Using CP2K 2026.2 with PBE, the Fermi velocity and density of states near the Fermi level were calculated for 10 crystals with the Heusler structure that contain gold. The table below shows what came out. We should keep in mind that the mean atomic mass is not a calculated result. It is simply read off from the formula.

\begin{tabular}{lrrr}
\hline
crystal & mean Fermi velocity (×10⁵ m/s) & mean atomic mass (u) & DOS within 0.2 eV of the Fermi level (states/eV per atom) \\
\hline
Zn2AgAu & 14.1 & 109 & 0.2 \\
Zn2CuAu & 13.6 & 98 & 0.2 \\
InAg2Au & 12.8 & 132 & 0.3 \\
LiGa2Au & 10.3 & 86 & 0.3 \\
Ga2AuPd & 9.1 & 111 & 0.3 \\
ScZn2Au & 6.5 & 93 & 0.3 \\
Zn2AuPd & 11.0 & 109 & 0.3 \\
Ga2AgAu & 11.5 & 111 & 0.4 \\
InAuPd2 & 8.7 & 131 & 0.4 \\
TiNi2Au & 3.1 & 91 & 1.0 \\
\hline
\end{tabular}

Comparing any two crystals in the table, the one with the higher density of states near the Fermi level will usually have the lower Fermi velocity. This is a general pattern rather than a rule without exceptions. Ga2AgAu does not follow this pattern. Its density of states near the Fermi level of 0.4 states/eV per atom is higher than the 0.3 states/eV per atom of ScZn2Au, yet its Fermi velocity, 11.5 ×10⁵ m/s, is higher than that of ScZn2Au (6.5 ×10⁵ m/s). On average, the Fermi velocity is 12.8 ×10⁵ m/s for the 3 crystals that contain silver and 8.9 ×10⁵ m/s for all the others. Among these crystals, the Fermi velocity is highest for Zn2AgAu, where it reaches 14.1 ×10⁵ m/s. It is lowest for TiNi2Au, at 3.1 ×10⁵ m/s.